For 19 point defects in crystals that contain oxygen I calculated the gap between filled and empty levels, maximum atomic spin moment and change in volume per atom with r2SCAN+D3(BJ)-ATM, using the unnamed code, and the following table sets out the results.

```
crystal    crystal structure                      defect  gap between filled and empty levels (eV)  max. spin moment of an atom (μB)  change in volume (%)
LiNbO3                   R-3  Ru-doped, cell of 40 atoms                                       1.8                             1.659                -0.856
MgO                rock salt  Hf-doped, cell of 54 atoms                                       0.0                             0.796                 1.930
ZnAg2SiO4                 Pc  Cu-doped, cell of 32 atoms                                       0.7                             0.646                -0.360
Nb2O5                   C2/c  Zr-doped, cell of 28 atoms                                       0.5                             0.631                 2.203
Si3GeO8                 Cmmm   N-doped, cell of 48 atoms                                       1.6                             0.609                 0.452
SnO2                P4_2/mnm  Ir-doped, cell of 24 atoms                                       0.4                             0.561                -1.239
YTaO4                   C2/c                      25% Mo                                       0.7                             0.546                -0.118
Ba2LaTaO6                R-3   P-doped, cell of 30 atoms                                       0.3                             0.520                 3.785
CaO                rock salt  As-doped, cell of 32 atoms                                       0.0                             0.465                 5.917
Ta2O5                   Pmmn                     2.5% As                                       1.1                             0.454                 1.827
BeO                 P4_2/mnm  Au-doped, cell of 64 atoms                                       0.6                             0.452                 3.642
Sr3V2O8                 R-3m   P-doped, cell of 52 atoms                                       1.0                             0.410                 3.728
ZnGeO3                   R3c   P-doped, cell of 40 atoms                                       1.2                             0.377                 4.374
Ba2LaSbO6                R-3   P-doped, cell of 40 atoms                                       0.8                             0.355                 3.260
Y2O3                    Ia-3  As-doped, cell of 40 atoms                                       1.1                             0.308                 2.589
AlAgO2                Pna2_1   P-doped, cell of 32 atoms                                       0.3                             0.252                 3.522
Ge2SnO6                   C2  Bi-doped, cell of 36 atoms                                       0.7                             0.199                 1.271
CdSnO3                  Pnma  Ga-doped, cell of 40 atoms                                       0.0                             0.126                -1.205
Ba2ZrSnO6              Fm-3m  Al-doped, cell of 40 atoms                                       0.0                             0.114                -1.729
```

I can make out no clear relation between maximum atomic spin moment and gap between filled and empty levels in this table. If I average the maximum atomic spin moment over the 4 crystals that contain tin, I get 0.250 μB. For the rest the mean is 0.565 μB.